### Crystals that contain cobalt: Debye temperature, longitudinal speed of sound, elastic constant C12 and Poisson's ratio

Each row of the table belongs to one of 19 crystals that contain cobalt and shows its Debye temperature, longitudinal speed of sound, elastic constant C12 and Poisson's ratio, as MACE 0.3.16 calculates them with MACE-MPA-0.

| crystal | structure | elastic Debye temperature (K) | longitudinal speed of sound (km/s) | C12 (GPa) | Poisson's ratio |
|---|---|---|---|---|---|
| Co3Rh | R-3m | 488.6 | 6.078 | 141.55 | 0.28 |
| TiNb3Co8 | P-4m2 | 401.5 | 5.952 | 160.88 | 0.36 |
| V2Ga2Fe3Co | R3m | 491.0 | 6.261 | 133.32 | 0.30 |
| Mg2Co2N | P4/mmm | 440.5 | 6.008 | 39.19 | 0.32 |
| Co2Cu | I4/mmm | 446.9 | 5.572 | 79.35 | 0.29 |
| V7Co | I4/mmm | 408.6 | 6.457 | 185.09 | 0.38 |
| V3Co2NiSi3 | P3m1 | 427.3 | 6.120 | 105.85 | 0.33 |
| AlCoAg | I4mm | 357.2 | 4.949 | 72.73 | 0.31 |
| CoCu2Ag | P6/mmm | 283.0 | 4.272 | 87.93 | 0.33 |
| Fe2CoRh | Heusler | 443.1 | 6.086 | 183.81 | 0.32 |
| FeCoPd | P-3m1 | 374.3 | 5.170 | 120.88 | 0.32 |
| Ti3NbCo8 | R3m | 421.3 | 6.039 | 150.61 | 0.35 |
| MnFe2Co | R-3m | 356.2 | 4.870 | 94.16 | 0.34 |
| CoNiRu2 | P-6m2 | 489.0 | 6.265 | 186.11 | 0.29 |
| CdCoAs | P4/nmm | 148.1 | 3.654 | 69.71 | 0.45 |
| V2MnCo | P4/mmm | 427.3 | 6.152 | 169.29 | 0.35 |
| HfCoBi | half-Heusler | 282.4 | 4.272 | 85.60 | 0.30 |
| Fe8Co7Ni | P4/mmm | 511.8 | 6.421 | 164.52 | 0.29 |
| Mn2GaCo4Si | R-3m | 521.1 | 6.306 | 115.71 | 0.27 |

Crystals with a higher elastic constant C12 mostly have a higher longitudinal speed of sound as well. The tendency does not hold for TiNb3Co8 and V3Co2NiSi3. Although TiNb3Co8 has a higher elastic constant C12 (160.88 GPa against 105.85 GPa), its longitudinal speed of sound is lower than that of V3Co2NiSi3 (5.952 km/s against 6.120 km/s). The comparison of CoCu2Ag with Mg2Co2N shows the same kind of departure. With 87.93 GPa against 39.19 GPa, CoCu2Ag has the higher elastic constant C12, but its longitudinal speed of sound of 4.272 km/s is lower than that of Mg2Co2N, which is 6.008 km/s. Of all entries, CoNiRu2 has the highest elastic constant C12, at 186.11 GPa, and Mg2Co2N the lowest elastic constant C12, at 39.19 GPa.